Computed mean nearest-neighbour distance, layer spacing and energy above the bulk for sheets that contain tellurium

For 12 sheets that contain tellurium, the table reports the mean nearest-neighbour distance, layer spacing and energy above the bulk as calculated with PET-OMat-S+D3(BJ) in UPET.

| crystal | form | mean nearest-neighbour distance (Å) | layer spacing (Å) | energy above the bulk (J/m²) |
|---|---|---|---|---|
| In2Te5 | 2 layers | 2.83 | 6.7139 | 0.37 |
| GaTe | 4 layers | 2.56 | 8.2012 | 0.32 |
| ZnPbTe2 | 2 layers | 2.76 | 8.3983 | 0.34 |
| TiGeTe6 | 2 layers | 2.79 | 6.6593 | 0.45 |
| ThTe2I2 | 2 layers | 2.99 | 7.1572 | 0.30 |
| Sb4Te3S3 | 3 layers | 2.80 | 9.6756 | 0.42 |
| ScAsTeSe2 | 2 layers | 2.72 | 9.4134 | 0.75 |
| Ga4Te2SeS | 2 layers | 2.47 | 8.0825 | 0.31 |
| HgPbTe2 | 3 layers | 2.89 | 8.2578 | 0.36 |
| BiSb5Te6Se3 | 2 layers | 2.98 | 9.9411 | 0.40 |
| In2Sb2Te3S3 | 2 layers | 2.72 | 9.4873 | 0.35 |
| Mo2TeSe3 | 2 layers | 2.56 | 6.5689 | 0.58 |

Of all entries, ScAsTeSe2 has the highest energy above the bulk (0.75 J/m²) and ThTe2I2 the lowest energy above the bulk (0.30 J/m²). No clear pattern connects the mean nearest-neighbour distances in this table with the energies above the bulk. A mean energy above the bulk of 0.51 J/m² holds for the 4 crystals that contain selenium, against 0.36 J/m² for the rest.